The following table gives surface energy, mean nearest-neighbour distance, band gap and ionisation energy for 14 films that contain oxygen. The values were obtained from PBEsol calculations performed with VASP 6.6.1.

```
crystal,crystal structure,film,surface energy (J/m²),mean nearest-neighbour distance (Å),band gap (eV),ionisation energy (eV)
LiBO2(010),P2_1/c,4.4 Å,1.1,1.40,5.34,7.5
SiGeO4(001),P2_1/c,9.4 Å,1.8,1.73,2.59,7.2
Ga2O3(001),C2/m,11.3 Å,1.2,1.85,1.13,6.8
Sb2O3(001),Pccn,5.4 Å,0.7,1.99,0.56,6.1
HfO2(110),I4_1/amd,7.0 Å,1.9,1.98,3.42,5.9
Li2SiO3(110),Cmc2_1,9.3 Å,1.0,1.70,4.35,5.8
Ag2CO3(001),P2_1/m,4.9 Å,0.4,1.55,1.49,5.8
MgCuO2(100),Pmn2_1,6.6 Å,0.9,1.84,0.45,5.7
CdO(100),P4_2/mnm,9.2 Å,0.6,2.12,0.35,5.6
LiGaO2(11-20),R-3m,4.4 Å,1.7,1.90,2.02,5.5
MgZnO2(010),Pmc2_1,5.6 Å,1.3,1.89,2.08,5.5
Sc2O3(10-11),R-3c,4.4 Å,1.5,1.99,3.01,5.0
Hf2N2O(100),C2/m,4.4 Å,2.0,2.03,1.59,4.8
Na2O(111),antifluorite,9.6 Å,0.4,2.39,1.61,3.1
```

The ionisation energy ranges from 3.1 eV for Na2O(111) to 7.5 eV for LiBO2(010). In general, the mean nearest-neighbour distance is smaller where the ionisation energy is higher, although the trend is not strict.

The tendency does not hold for Sb2O3(001) and MgCuO2(100). Although Sb2O3(001) has a higher ionisation energy (6.1 eV, against 5.7 eV for MgCuO2(100)), its mean nearest-neighbour distance of 1.99 Å is larger than the 1.84 Å of MgCuO2(100). HfO2(110) (ionisation energy 5.9 eV, mean nearest-neighbour distance 1.98 Å) and Ag2CO3(001) (ionisation energy 5.8 eV, mean nearest-neighbour distance 1.55 Å) are nearly matched in the first property and distinct in the second.